### Calculated minimum direct gaps for crystals that contain nitrogen

This table holds calculated values of the minimum direct gaps for 11 crystals that contain nitrogen. The calculations were done in VASP at the optB86b-vdW level. We take the crystal structures as relaxed earlier with PBEsol. The mean atomic mass is simply worked out from the formula, so it is not a result of the calculations.

```
crystal      structure  mean atomic mass (u)  minimum direct gap (eV)
ScInN2            R-3m                 46.95                     2.61
Y3InN4          I4/mmm                 54.70                     0.90
GaN        zinc blende                 41.87                     1.77
Ca4SbBr2N        I-4m2                 56.99                     1.48
Ge3N4            I-43d                 39.13                     1.97
Ga5InN6           P3m1                 45.62                     0.84
Ge2SiN4             Cc                 32.77                     2.57
GaAlN2          P4/nmm                 31.18                     2.27
YN           rock salt                 51.46                     0.51
Ge3N4           P6_3/m                 39.13                     2.18
ScGaN2            R-3m                 35.67                     2.90
```

For the minimum direct gap, the two extremes are ScGaN2, at 2.90 eV, and YN, at 0.51 eV. There is a general tendency for the mean atomic mass to be lower in crystals whose minimum direct gap is larger. Compare ScInN2 with Ge3N4 (I-43d). Although the minimum direct gap of ScInN2 (2.61 eV) is larger than that of Ge3N4 (I-43d) (1.97 eV), the mean atomic mass of ScInN2 (46.95 u) is higher than that of Ge3N4 (I-43d) (39.13 u). Likewise, Ca4SbBr2N and Ga5InN6 do not follow the tendency. With 1.48 eV, the minimum direct gap of Ca4SbBr2N is larger than the 0.84 eV of Ga5InN6, but its mean atomic mass of 56.99 u is higher than the 45.62 u found for Ga5InN6. The minimum direct gap of ScInN2 (2.61 eV) is close to that of Ge2SiN4 (2.57 eV). Their mean atomic mass, however, is quite different, 46.95 u for ScInN2 and 32.77 u for Ge2SiN4.